## Computed values of band gap, mean nearest-neighbour distance and formation energy for crystals of space group R3m that contain sulfur

For 7 crystals of space group R3m that contain sulfur, the band gap, mean nearest-neighbour distance and formation energy were calculated with revPBE+D3(BJ) in CP2K, and the results are collected in the following table. No calculation enters the mean atomic mass, which is fixed by the formula of each crystal.

```json
[
  {"crystal": "Zn2Cd3SeS4", "band gap (eV)": 0.7, "mean atomic mass (u)": 67.5, "mean nearest-neighbour distance (Å)": 2.44, "formation energy (eV/atom)": -0.72},
  {"crystal": "Cd3Hg2SeS4", "band gap (eV)": 0.2, "mean atomic mass (u)": 94.6, "mean nearest-neighbour distance (Å)": 2.55, "formation energy (eV/atom)": -0.50},
  {"crystal": "CdHgSeS", "band gap (eV)": 0.0, "mean atomic mass (u)": 106.0, "mean nearest-neighbour distance (Å)": 2.57, "formation energy (eV/atom)": -0.38},
  {"crystal": "Cd5Hg3Se4S4", "band gap (eV)": 0.0, "mean atomic mass (u)": 100.5, "mean nearest-neighbour distance (Å)": 2.58, "formation energy (eV/atom)": -0.43},
  {"crystal": "Hg3Pb5Se4S4", "band gap (eV)": 0.0, "mean atomic mass (u)": 130.1, "mean nearest-neighbour distance (Å)": 2.74, "formation energy (eV/atom)": -0.26},
  {"crystal": "Sb2Te2S", "band gap (eV)": 0.2, "mean atomic mass (u)": 106.2, "mean nearest-neighbour distance (Å)": 2.90, "formation energy (eV/atom)": -0.19},
  {"crystal": "Bi2Te2S", "band gap (eV)": 0.5, "mean atomic mass (u)": 141.0, "mean nearest-neighbour distance (Å)": 2.96, "formation energy (eV/atom)": -0.32}
]
```

- Crystals with a larger mean nearest-neighbour distance tend to have a higher mean atomic mass as well.
- An exception is provided by Cd5Hg3Se4S4 and CdHgSeS. The mean nearest-neighbour distance is larger for Cd5Hg3Se4S4, at 2.58 Å compared with 2.57 Å, yet the mean atomic mass of Cd5Hg3Se4S4 is lower, at 100.5 u compared with 106.0 u.
- The mean nearest-neighbour distance ranges from 2.44 Å for Zn2Cd3SeS4 to 2.96 Å for Bi2Te2S.

A band gap calculated with revPBE+D3(BJ) is usually smaller than the measured one.